The table gives calculated values of the band gap and volume per atom for 17 crystals that contain beryllium. The calculations were done in the unnamed code with r2SCAN. It should be said that the mean atomic mass is taken from the formula and not from the calculations.

| crystal | band gap (eV) | mean atomic mass (u) | volume per atom (Å³) |
|---|---|---|---|
| BeNiAg3 (cubic perovskite) | 0.0 | 78.3 | 20.32 |
| MgBe2Te3 (P3m1) | 2.3 | 70.9 | 26.11 |
| BeTe (zinc blende) | 2.4 | 68.3 | 22.63 |
| BeCu2GeSe4 (I-4) | 0.6 | 65.6 | 20.25 |
| BePd (CsCl type) | 0.0 | 57.7 | 11.12 |
| BeBr2 (Fm-3m) | 0.8 | 56.3 | 22.64 |
| BeSe (Cm) | 3.0 | 44.0 | 17.20 |
| BeSe (zinc blende) | 3.1 | 44.0 | 17.19 |
| Cr3Be (Cu3Au type) | 0.0 | 41.3 | 10.60 |
| Cr2Be (P6/mmm) | 0.0 | 37.7 | 10.64 |
| Zn7BeO8 (Cm) | 1.6 | 37.2 | 11.07 |
| Be5Te (P3) | 0.2 | 28.8 | 16.18 |
| BeS (P6_3/mmc) | 4.4 | 20.5 | 18.15 |
| BeS (NiAs type) | 1.8 | 20.5 | 12.39 |
| Be2Si (Fm-3m) | 0.0 | 15.4 | 12.29 |
| BeC2 (P6_3/mmc) | 0.0 | 11.0 | 11.48 |
| Be2C3 (P-3m1) | 0.0 | 10.8 | 7.25 |

Crystals with a larger volume per atom mostly have a higher mean atomic mass as well, although this is a tendency and not a strict rule. An exception is BeS (P6_3/mmc): its volume per atom is larger than that of BePd (18.15 Å³ against 11.12 Å³), yet its mean atomic mass is lower (20.5 u against 57.7 u). A further exception is Be2Si. Its volume per atom is larger than that of Cr3Be (12.29 Å³ compared with 10.60 Å³), yet its mean atomic mass (15.4 u) is lower than that of Cr3Be (41.3 u). Among these crystals, the volume per atom is largest for MgBe2Te3 (26.11 Å³) and smallest for Be2C3 (7.25 Å³). A mean volume per atom of 21.64 Å³ is found for the 3 crystals that contain tellurium, while the other crystals have a mean of 14.47 Å³.